We calculated the minimum direct gaps of 6 crystals of space group Imm2 with PBE0@PBE, using GPAW. The results are collected in the table. Structural relaxation was done beforehand, with PBE+D3(BJ). The mean atomic mass column needs no calculation, since it follows from the formula alone.

```
crystal,minimum direct gap (eV),mean atomic mass (u)
AlB3As4,1.7,44.9
InB3P2N2,1.8,29.7
GaB3P2N2,3.3,24.0
AlB3P4,1.8,22.9
AlB3P2N2,3.5,18.7
AlB3N4,5.0,14.4
```

If one sorts the crystals by minimum direct gap, the mean atomic mass mostly moves the other way: a larger minimum direct gap tends to come with a lower mean atomic mass. The tendency does not hold for GaB3P2N2 and AlB3P4. With 3.3 eV against 1.8 eV, GaB3P2N2 has the larger minimum direct gap, but with 24.0 u against 22.9 u, its mean atomic mass is higher.

The minimum direct gap ranges from 1.7 eV for AlB3As4 to 5.0 eV for AlB3N4. The series AlB3N4 5.0 eV, AlB3P4 1.8 eV, AlB3As4 1.7 eV replaces one element by the next heavier member of its group each time. The minimum direct gap drops with every replacement.